Poisson's ratio, Debye temperature and volume per atom for a set of crystals that contain cobalt

Below are the Poisson's ratio, Debye temperature and volume per atom of 11 crystals that contain cobalt. All values were calculated with PET-OMat-S, using UPET.

```
crystal               Poisson's ratio  elastic Debye temperature (K)  volume per atom (Å³)
CoCu2GeTe4 (I-42m)               0.33                            170                26.659
TiAl2CoPt2 (Amm2)                0.30                            377                14.240
Ti2FeCo (Heusler)                0.32                            441                13.050
CoNi2IrSi4 (P2_1/m)              0.32                            435                12.771
AlCo2Pt (I4/mmm)                 0.35                            326                12.766
Co3Ag (P6_3/mmc)                 0.39                            283                12.725
Fe12CoNiPt2 (I4/mmm)             0.34                            356                12.346
TaCo2O4 (Imma)                   0.33                            404                11.616
Co6Ir (R-3)                      0.26                            421                11.484
FeCoNi2 (P-3m1)                  0.29                            460                10.994
Co5Ni4 (I4/mmm)                  0.27                            491                10.780
```

Highest value of Poisson's ratio: Co3Ag, 0.39. Lowest value: Co6Ir, 0.26. The Debye temperature tends to fall as the Poisson's ratio rises. Ti2FeCo and Co6Ir run against this tendency. Ti2FeCo has the higher Poisson's ratio, 0.32 against 0.26, but its Debye temperature, 441 K, is higher than the 421 K of Co6Ir.